In this exercise we look at 7 crystals that contain antimony. For each one, the degree of spin polarisation near the Fermi level and Fermi velocity were calculated with LDA, using FLEUR. Keep in mind that the geometries come from an earlier relaxation with PBEsol.

| crystal | structure | degree of spin polarisation (%) | mean Fermi velocity (×10⁵ m/s) |
|---|---|---|---|
| HoSb | rock salt | 96 | 0.3 |
| ErNiSb | half-Heusler | 94 | 0.4 |
| CrSb | NiAs type | 21 | 3.8 |
| MnCu2Sb | Heusler | 52 | 4.1 |
| MnNi2Sb | Heusler | 7 | 4.5 |
| MnPd2Sb | Heusler | 17 | 5.1 |
| MnPt2Sb | Heusler | 15 | 5.4 |

In most rows, the degree of spin polarisation near the Fermi level is lower when the Fermi velocity is higher. This is a tendency rather than a strict rule. A departure from this is found for MnCu2Sb and CrSb. Although the Fermi velocity of MnCu2Sb is higher (4.1 ×10⁵ m/s versus 3.8 ×10⁵ m/s), its degree of spin polarisation near the Fermi level is higher (52 % versus 21 %).